# Crystals of space group P3m1 that contain antimony compared by lattice parameter a, band gap and formation energy

For 11 crystals of space group P3m1 that contain antimony, the lattice parameter a, band gap and formation energy given here were computed with PBEsol+D3(BJ), using GPAW 26.7.0. Band gaps calculated with PBEsol+D3(BJ) are usually smaller than measured ones.

```json
[
  {"crystal": "Ga2InSb3", "a (Å)": 4.3655, "band gap (eV)": 0.000, "formation energy (eV/atom)": -0.03},
  {"crystal": "AlIn2Sb2As", "a (Å)": 4.3668, "band gap (eV)": 0.000, "formation energy (eV/atom)": -0.06},
  {"crystal": "Ga3InSb4", "a (Å)": 4.3267, "band gap (eV)": 0.000, "formation energy (eV/atom)": -0.03},
  {"crystal": "GaInSb2", "a (Å)": 4.3929, "band gap (eV)": 0.000, "formation energy (eV/atom)": -0.01},
  {"crystal": "AlIn2Sb2P", "a (Å)": 4.3183, "band gap (eV)": 0.000, "formation energy (eV/atom)": -0.06},
  {"crystal": "Ga3SbAsP", "a (Å)": 4.0347, "band gap (eV)": 0.000, "formation energy (eV/atom)": -0.18},
  {"crystal": "In3SbAsP", "a (Å)": 4.2973, "band gap (eV)": 0.000, "formation energy (eV/atom)": -0.06},
  {"crystal": "Al3SbAsP", "a (Å)": 4.0373, "band gap (eV)": 0.358, "formation energy (eV/atom)": -0.25},
  {"crystal": "B3SbAsP", "a (Å)": 3.3975, "band gap (eV)": 0.390, "formation energy (eV/atom)": 0.06},
  {"crystal": "Al3Sb2As", "a (Å)": 4.2002, "band gap (eV)": 0.526, "formation energy (eV/atom)": -0.11},
  {"crystal": "GaBSbP", "a (Å)": 3.7159, "band gap (eV)": 0.580, "formation energy (eV/atom)": 0.00}
]
```

Crystals with a larger band gap tend to have a smaller lattice parameter a, though the trend is not strict. Compare Al3Sb2As with Ga3SbAsP. The former has the larger band gap, 0.526 eV against 0.000 eV, but its lattice parameter a is larger, 4.2002 Å against 4.0347 Å.